A table of electron affinity and band gap for films with (010) faces

We calculated the electron affinity and band gap of 13 films with (010) faces with PBEsol in the unnamed code and list the results below.

| crystal | crystal structure | film | electron affinity (eV) | band gap (eV) |
|---|---|---|---|---|
| PbO2(010) | – | 15 Å, O at the surface | 7.2 | 0.2 |
| ZnHg3Te2Se2(010) | Cm | 6.6 Å | 4.2 | 0.9 |
| GaInN2(010) | Cm | 6.7 Å | 4.6 | 0.9 |
| Ta2O5(010) | Cmmm | 13.0 Å | 4.7 | 0.9 |
| Al3SbAsP(010) | Cm | 8.2 Å | 4.3 | 1.0 |
| ZnCd2Hg2S5(010) | Cm | 8.1 Å | 4.5 | 1.3 |
| SiSn(010) | Cm | 4.2 Å, H-capped | 3.2 | 1.8 |
| NaHO(010) | P2_1/m | 15.2 Å | 1.4 | 2.3 |
| Ge2SnC3(010) | Imm2 | 5.0 Å, H-capped | 1.9 | 2.5 |
| ZrHfO4(010) | Pmmn | 5.4 Å | 2.2 | 2.5 |
| CaO2(010) | C2/c | 7.1 Å | 1.5 | 2.7 |
| TaNbO5(010) | P2_1/m | 3.8 Å | 4.0 | 2.8 |
| SrN6(010) | Fddd | 8.6 Å | 2.2 | 3.4 |

The band gap ranges from 0.2 eV for PbO2(010) to 3.4 eV for SrN6(010). Ordered by electron affinity, the crystals fall roughly into the reverse order of band gap.

The trend does not hold for TaNbO5(010) relative to NaHO(010). The electron affinity is larger for TaNbO5(010) (4.0 eV) than for NaHO(010) (1.4 eV), while the band gap is larger for TaNbO5(010) (2.8 eV) than for NaHO(010) (2.3 eV). Comparing ZnCd2Hg2S5(010) with ZnHg3Te2Se2(010) gives a further deviation, since ZnCd2Hg2S5(010) combines the larger electron affinity (4.5 eV, against 4.2 eV for ZnHg3Te2Se2(010)) with the larger band gap (1.3 eV, against 0.9 eV).